## Data set on crystals of three elements, with maximum atomic spin moment and volume per atom

PBE calculations in VASP 6.6.1 gave the maximum atomic spin moment and volume per atom listed here for 10 crystals of three elements.

\begin{tabular}{lrrr}
\hline
crystal & structure & max. spin moment of an atom (μB) & volume per atom (Å³) \\
\hline
LaCo9P4 & I4/mcm & 1.2 & 12.1 \\
CoCuPd & P3m1 & 1.8 & 13.0 \\
Y10Cd3Ni & P6\_3/mmc & 0.0 & 28.2 \\
ScMn2Si2 & Pbcm & 2.3 & 13.8 \\
Mn3GeC & I4/mcm & 2.2 & 11.2 \\
Fe4Si3Ge & R3 & 1.0 & 11.5 \\
Ta2Mn2O7 & Fd-3m & 4.5 & 12.6 \\
CrTlS2 & R3m & 2.8 & 22.0 \\
La5In11Ni6 & Cmmm & 0.0 & 22.3 \\
Fe5CoB6 & Amm2 & 1.5 & 8.0 \\
\hline
\end{tabular}

Sorting by volume per atom gave no clear order in maximum atomic spin moment.